Mean nearest-neighbour distance and density of crystals that contain phosphorus: calculated values

I ran CHGNet 0.3.0 calculations in the chgnet package for 11 crystals that contain phosphorus, and the table gives their mean nearest-neighbour distance and density.

```
crystal    structure  mean nearest-neighbour distance (Å)  density (g/cm³)
Nb2AsP          Imm2                               2.5741              7.1
Ga2InAs2P       P3m1                               2.4559              4.9
Ca2PI           R-3m                               2.9966              3.3
NiP2O6         P-31m                               1.7550              4.6
InP        rock salt                               2.7685              5.7
VMnAsP          P3m1                               2.3554              6.4
RuP2            Pnnm                               2.2679              6.0
LaZnPO        P4/nmm                               2.4354              5.4
WP2           Cmc2_1                               2.3128              9.0
AlGa2InP4         Pm                               2.3982              3.8
AlInP2         P-4m2                               2.4280              3.7
```

In this table, the mean nearest-neighbour distance and the density show no clear relation.